### Calculated density and volume per atom for crystals of the CsCl type

The table below lists the density and volume per atom of 8 crystals of the CsCl type, calculated with PBE in CP2K. The mean atomic mass column does not come from the calculations but from the chemical formula.

| crystal | mean atomic mass (u) | density (g/cm³) | volume per atom (Å³) |
|---|---|---|---|
| CrW | 117.9 | 14.2 | 13.81 |
| TaCu | 122.2 | 13.4 | 15.20 |
| TiMo | 71.9 | 7.5 | 15.93 |
| AlGa | 48.4 | 4.5 | 17.98 |
| ZrMo | 93.6 | 8.4 | 18.61 |
| MgAg | 66.1 | 5.8 | 18.84 |
| YMg | 56.6 | 3.3 | 28.11 |
| SrHg | 144.1 | 7.3 | 32.87 |

SrHg has the largest volume per atom in the table, 32.87 Å³, and CrW the smallest, 13.81 Å³. As a rule, a higher density goes with a smaller volume per atom in this table, with some exceptions. This does not hold for SrHg and AlGa. Although SrHg has a higher density, 7.3 g/cm³ against 4.5 g/cm³, its volume per atom of 32.87 Å³ is larger than the 17.98 Å³ of AlGa. It might seem that SrHg, with the larger volume per atom, should be less dense than AlGa. It is denser, though, because its atoms are heavier on average, at 144.1 u compared with 48.4 u.